**Maximum gap near the Fermi level and distance to the site's neighbours of point defects in crystals that contain gallium**

For 10 point defects in crystals that contain gallium, the maximum gap near the Fermi level and distance to the site's neighbours were calculated with PBEsol using VASP 6.6.1, and the results are given below.

| crystal | crystal structure | defect | max. gap near the Fermi level (eV) | mean distance to neighbours (Å) |
|---|---|---|---|---|
| GaAlN2 | P3m1 | 11.1% Si | 2.2 | 1.789 |
| AlGaO3 | R3 | Si-doped, cell of 40 atoms | 3.6 | 1.827 |
| Ga3AlN4 | P-43m | 8.33% Sn | 1.9 | 2.093 |
| Sc2Ga2InN5 | R3m | Sn-doped, cell of 40 atoms | 1.5 | 2.198 |
| MgGaInO4 | R3m | 25% N | 0.6 | 2.207 |
| GaAlP2 | Cm | 25% Ni, +0.8% biaxial strain in the (001) plane | 0.6 | 2.207 |
| Y2GaN3 | P3m1 | O-doped, cell of 24 atoms | 0.7 | 2.253 |
| Al3Ga3As4P2 | P3m1 | 11.1% Si | 0.7 | 2.353 |
| AlGa5As6 | Pm | Si-doped, cell of 24 atoms | 0.4 | 2.419 |
| GaIn3Se4 | – | 8.33% Sn, sheet | 1.4 | 2.711 |

The largest distance to the site's neighbours was found for GaIn3Se4 with 8.33% Sn, at 2.711 Å. The smallest distance to the site's neighbours belonged to GaAlN2 with 11.1% Si, at 1.789 Å. Maximum gap near the Fermi level and distance to the site's neighbours tended to move in opposite directions: where the maximum gap near the Fermi level was larger, the distance to the site's neighbours was mostly smaller.

GaIn3Se4 with 8.33% Sn was an exception when compared with MgGaInO4 with 25% N. Its maximum gap near the Fermi level was larger, 1.4 eV against 0.6 eV, and yet its distance to the site's neighbours was larger, 2.711 Å against 2.207 Å. The 3 crystals that contain indium had a mean distance to the site's neighbours of 2.372 Å, the others one of 2.134 Å.